### Crystals with the Heusler structure that contain nickel compared by lattice parameter a, Fermi velocity and formation energy

Values for lattice parameter a, Fermi velocity and formation energy of 10 crystals with the Heusler structure that contain nickel come from PW91 calculations run in GPAW.

```json
[
  {"crystal": "TiAlNi2", "a (Å)": 5.895, "mean Fermi velocity (×10⁵ m/s)": 3.071, "formation energy (eV/atom)": -0.633},
  {"crystal": "AlNi2Ge", "a (Å)": 5.832, "mean Fermi velocity (×10⁵ m/s)": 7.146, "formation energy (eV/atom)": -0.360},
  {"crystal": "ScZn2Ni", "a (Å)": 6.183, "mean Fermi velocity (×10⁵ m/s)": 4.871, "formation energy (eV/atom)": -0.326},
  {"crystal": "LiZn2Ni", "a (Å)": 5.878, "mean Fermi velocity (×10⁵ m/s)": 7.968, "formation energy (eV/atom)": -0.256},
  {"crystal": "TiZn2Ni", "a (Å)": 6.003, "mean Fermi velocity (×10⁵ m/s)": 2.804, "formation energy (eV/atom)": -0.222},
  {"crystal": "MnNi2Ge", "a (Å)": 5.808, "mean Fermi velocity (×10⁵ m/s)": 4.053, "formation energy (eV/atom)": -0.199},
  {"crystal": "Zn2NiAu", "a (Å)": 6.102, "mean Fermi velocity (×10⁵ m/s)": 8.118, "formation energy (eV/atom)": -0.178},
  {"crystal": "AlNi2W", "a (Å)": 5.913, "mean Fermi velocity (×10⁵ m/s)": 3.840, "formation energy (eV/atom)": -0.164},
  {"crystal": "MnInNi2", "a (Å)": 6.052, "mean Fermi velocity (×10⁵ m/s)": 4.685, "formation energy (eV/atom)": -0.089},
  {"crystal": "Ni2RuGe", "a (Å)": 5.856, "mean Fermi velocity (×10⁵ m/s)": 1.727, "formation energy (eV/atom)": 0.104}
]
```

The lattice parameter a ranges from 5.808 Å for MnNi2Ge to 6.183 Å for ScZn2Ni. In this set, the Fermi velocity shows no clear trend with the lattice parameter a. Mean lattice parameter a: 5.832 Å for the 3 crystals that contain germanium, 6.004 Å for the others.